Crystals of space group Amm2: minimum direct gap and formation energy from calculation

Using ABINIT 10.8.3 at the PBEsol level, the minimum direct gap and formation energy were worked out for 16 crystals of space group Amm2, as the table shows.

```
crystal     minimum direct gap (eV)  formation energy (eV/atom)
Si15Sn                         0.29                      0.0398
Si15Ge                         0.57                      0.0064
Al2Ga2As3P                     1.12                     -0.3959
Si3PbC4                        1.17                      0.3340
NbAlPb2O6                      1.30                     -2.2035
NbTlPb2O6                      1.74                     -1.5573
NbGaPb2O6                      2.02                     -1.9122
BaSrTi2O6                      2.05                     -3.2400
K2TaNbO6                       2.21                     -2.6825
ZrTiPb2O6                      2.22                     -2.4455
NaTa2AgO6                      2.26                     -2.3618
ScNbPb2O6                      2.65                     -2.3498
BaCaTi2O6                      2.75                     -3.2117
NaNbO3                         2.92                     -2.5490
BaZr2SnO6                      3.40                     -2.9207
BaZr2PbO6                      3.75                     -2.9417
```

Crystals with a larger minimum direct gap mostly had a lower formation energy. One exception was NaNbO3 compared with BaSrTi2O6. Its minimum direct gap was larger, at 2.92 eV versus 2.05 eV, but its formation energy, at -2.5490 eV/atom, was higher than the -3.2400 eV/atom of BaSrTi2O6.